For 10 point defects in crystals that contain sulfur, the following table gives the change in volume per atom and distance to the site's neighbours as calculated with PBEsol in SIESTA.

| crystal | crystal structure | defect | change in volume (%) | mean distance to neighbours (Å) |
|---|---|---|---|---|
| ZnHgS2 | P2 | 16.7% I | 8.32 | 2.94 |
| CdS | zinc blende | Te-doped, cell of 32 atoms | 2.04 | 2.77 |
| Rb2MnS2 | Ibam | 25% Ba | -4.85 | 3.41 |
| PbS | rock salt | Sn-doped, cell of 32 atoms | 0.97 | 3.07 |
| BaCu2S2 | I4/mmm | Sr-doped, cell of 25 atoms | -1.25 | 3.17 |
| NiS2 | Pa-3 | 12.5% Sn | 6.18 | 2.61 |
| Sn2PbS3 | P-3m1 | Ag-doped, cell of 24 atoms | -2.96 | 2.81 |
| Li2S | antifluorite | Ni-doped, cell of 48 atoms | -1.07 | 2.39 |
| Sn2SeS3 | Imm2 | 25% Al | -5.68 | 2.47 |
| Zn2SeS | P-4m2 | 25% Al, +0.5% biaxial strain in the (001) plane | 2.65 | 2.41 |

We looked for a connection between the change in volume per atom and the distance to the site's neighbours in these data, but there is no clear one. The distance to the site's neighbours ranges from 2.39 Å for Ni-doped Li2S up to 3.41 Å for Rb2MnS2 with 25% Ba.